Below are the lattice parameter a and formation energy of 9 crystals with the rock-salt structure. All values were calculated with PBE, using VASP 6.6.1.

```
crystal	a (Å)	formation energy (eV/atom)
ErBi	6.3900	-0.755
RbF	5.7413	-2.665
GaAs	5.3947	-0.026
ZnS	5.1041	-0.486
NiSi	4.7409	0.015
ZrC	4.7104	-0.925
NbC	4.4829	-0.618
TaC	4.4789	-0.642
VC	4.1578	-0.498
```

Sorting by the lattice parameter a does not give any clear pattern in the formation energy. Series with one element going down a group: VC 4.1578 Å, NbC 4.4829 Å, TaC 4.4789 Å. The lattice parameter a changes direction along it.

Averaged over the 4 crystals that contain carbon, the lattice parameter a is 4.4575 Å. Averaged over the others, it is 5.4742 Å. In the table, ErBi has the largest lattice parameter a, at 6.3900 Å, and VC has the smallest lattice parameter a, at 4.1578 Å.